Volume per atom and maximum zone-centre phonon frequency without LO shift for a set of crystals of three elements

Here we look at 9 crystals of three elements. For each one, the volume per atom and maximum zone-centre phonon frequency without LO shift were calculated with PBE, using VASP 6.6.1.

```
crystal                volume per atom (Å³)  max. phonon at Γ, no LO shift (cm⁻¹)
MnAgSi (half-Heusler)                 18.07                                 232.8
Zn3Te2Se (P6_3mc)                     27.55                                 219.2
CdPdO2 (Pmna)                         14.61                                 553.0
LaPd2Sn (P4/mmm)                      21.85                                 135.3
HgCdTe2 (R3m)                         36.56                                 131.6
SiSn3O8 (Cmmm)                        11.36                                 754.7
Nb3ZnNi (I4mm)                        15.98                                 245.6
LaOF (P4/nmm)                         16.34                                 484.4
CaMg2As2 (P-3m1)                      23.72                                 269.5
```

There is a tendency here: the larger the volume per atom, the lower the maximum zone-centre phonon frequency without LO shift. It does not hold for every pair. Compared with MnAgSi, CaMg2As2 has the larger volume per atom (23.72 Å³ against 18.07 Å³), yet its maximum zone-centre phonon frequency without LO shift of 269.5 cm⁻¹ is higher than the 232.8 cm⁻¹ of MnAgSi.